Computed substitution energy and distance to the site's neighbours across selenium-doped crystals

Calculations with LDA in GPAW give the substitution energy and distance to the site's neighbours shown here. The set holds 13 selenium-doped crystals.

```
crystal    crystal structure                                                               defect  substitution energy (eV)  mean distance to neighbours (Å)
YB4                   P4/mbm                                           Se-doped, cell of 40 atoms                       7.2                           2.0486
AlB3As2P2                R3m                                           Se-doped, cell of 32 atoms                       1.2                           2.1578
CuS2                    Pa-3                                           Se-doped, cell of 24 atoms                       0.4                           2.1760
Al5AsP4                  R3m                                           Se-doped, cell of 40 atoms                       0.1                           2.4974
Al4GaP5                  I-4                                           Se-doped, cell of 30 atoms                       0.5                           2.4985
IrSbS                 Pmn2_1                                           Se-doped, cell of 24 atoms                       0.4                           2.5148
Al2AsP                 P-4m2                                           Se-doped, cell of 32 atoms                       0.2                           2.5160
GaP                    I-4m2  Se-doped, +2.4% biaxial strain in the (001) plane, cell of 32 atoms                       0.5                           2.5363
As                         –                                    Se-doped, sheet, cell of 32 atoms                       0.8                           2.5576
AlInAsP                  R3m                                           Se-doped, cell of 28 atoms                       0.4                           2.5935
ZrSnS4                  Imma                                           Se-doped, cell of 24 atoms                       0.4                           2.6987
Y2C2IBr                    –                                    Se-doped, sheet, cell of 24 atoms                       1.4                           2.7444
CsCl               CsCl type                                           Se-doped, cell of 32 atoms                       3.7                           3.5017
```

Compare distance to the site's neighbours with substitution energy. No clear pattern emerges in this table. Compare the two ends. Se-doped YB4 shows the highest substitution energy, 7.2 eV. Se-doped Al5AsP4 shows the lowest substitution energy, 0.1 eV.

For these defects, the charge is zero. Their energies are given for exchange of atoms with the pure elements.